Calculated density and mean nearest-neighbour distance of crystals that contain aluminium

Density and mean nearest-neighbour distance, calculated with PET-OMat-S+D3(BJ) in UPET, for 9 crystals that contain aluminium. Values are below. Mean atomic mass was taken from the chemical formula. No calculation involved.

```
crystal    structure  mean atomic mass (u)  density (g/cm³)  mean nearest-neighbour distance (Å)
AlCuSe2        I-42d                  62.1             4.84                                 2.40
AlGa2P3         P3m1                  43.2             3.55                                 2.36
YAlSe3      P6_3/mmc                  70.6             4.66                                 2.58
AlInAsP         Pmm2                  61.9             4.28                                 2.45
Na2AlNiF7       Imma                  24.1             3.33                                 1.95
Al3InP4         Amm2                  40.0             3.09                                 2.38
Al2GaAs2P       Imm2                  50.8             3.85                                 2.39
NbAlO4          C2/m                  30.6             4.23                                 1.87
AlAs        wurtzite                  51.0             3.72                                 2.45
```

The mean nearest-neighbour distance of YAlSe3 is the largest here, 2.58 Å. That of NbAlO4 is the smallest, 1.87 Å. Trend: larger mean nearest-neighbour distance, higher mean atomic mass. It holds for most rows, not all. AlAs is an exception with respect to AlCuSe2. Its mean nearest-neighbour distance is larger (2.45 Å against 2.40 Å), but its mean atomic mass is lower (51.0 u against 62.1 u). Mean nearest-neighbour distance is almost equal for AlCuSe2 and Al3InP4, at 2.40 Å and 2.38 Å. But mean atomic mass is 62.1 u for AlCuSe2 and 40.0 u for Al3InP4.